The table below lists the surface energy, mean nearest-neighbour distance, work function and density of states near the Fermi level of 11 films with (100) faces that contain ruthenium, all calculated with PBE in the unnamed plane-wave code.

| crystal | crystal structure | film | surface energy (J/m²) | mean nearest-neighbour distance (Å) | work function (eV) | DOS within 0.2 eV of the Fermi level (states/eV per atom) |
|---|---|---|---|---|---|---|
| RuWO4(100) | Cmmm | 10.2 Å | 1.458 | 1.928 | 5.55 | 0.635 |
| Al4CuRu(100) | P4/nmm | 10.3 Å | 1.328 | 2.488 | 4.36 | 0.461 |
| TiRuO4(100) | P-42_1m | 9.3 Å | 1.056 | 1.872 | 6.34 | 0.696 |
| VRuN(100) | I-4m2 | 8.1 Å | 1.453 | 2.004 | 4.19 | 0.734 |
| NiRuSiSn(100) | Pmn2_1 | 3.7 Å | 1.215 | 2.374 | 4.59 | 0.601 |
| ZrNiRuSi2(100) | I-4m2 | 7.7 Å | 2.307 | 2.413 | 4.49 | 0.763 |
| NiRu5(100) | Pmn2_1 | 5.4 Å | 3.037 | 2.500 | 4.52 | 1.618 |
| Ru2SbP(100) | Pmn2_1 | 7.9 Å | 1.156 | 2.405 | 4.66 | 0.784 |
| Sr2HfRuO6(100) | I4/m | 11.4 Å | 1.133 | 2.087 | 4.22 | 0.211 |
| LuRu2Si2(100) | I4/mmm | 6.2 Å | 2.184 | 2.498 | 4.42 | 0.692 |
| IrRu2(100) | Immm | 5.4 Å | 2.902 | 2.559 | 4.76 | 1.305 |

The surface energy ranges from 1.056 J/m² for TiRuO4(100) to 3.037 J/m² for NiRu5(100). In these crystals, a higher surface energy generally goes along with a larger mean nearest-neighbour distance.

The trend does not hold for every pair. For RuWO4(100) the surface energy is 1.458 J/m², higher than the 1.156 J/m² of Ru2SbP(100), but the mean nearest-neighbour distance of RuWO4(100) is 1.928 Å, which is smaller than the 2.405 Å found for Ru2SbP(100). Another such case concerns VRuN(100) and NiRuSiSn(100). Of the two, VRuN(100) has the higher surface energy, 1.453 J/m² as opposed to 1.215 J/m². Even so, its mean nearest-neighbour distance is smaller, with 2.004 Å for VRuN(100) and 2.374 Å for NiRuSiSn(100). For the 3 crystals that contain oxygen, the surface energy averages 1.216 J/m². The remaining entries average 1.948 J/m².